Below, lattice parameter c and volume per atom for 6 crystals with the hcp structure. All of it was calculated in VASP 6.6.1 at the PBE+D3 level.

```
crystal  c (Å)  volume per atom (Å³)
In        5.34                26.796
Mg        5.10                22.028
Cd        5.61                21.747
Ag        4.75                16.903
Zn        4.79                14.241
Be        3.53                 7.572
```

The volume per atom spans from Be, at 7.572 Å³, to In, at 26.796 Å³. Sort by volume per atom and the lattice parameter c mostly climbs along, though a few crystals step out of line. The trend fails for In and Cd. In leads in volume per atom, 26.796 Å³ to 21.747 Å³, and yet its lattice parameter c of 5.34 Å is smaller than the 5.61 Å of Cd.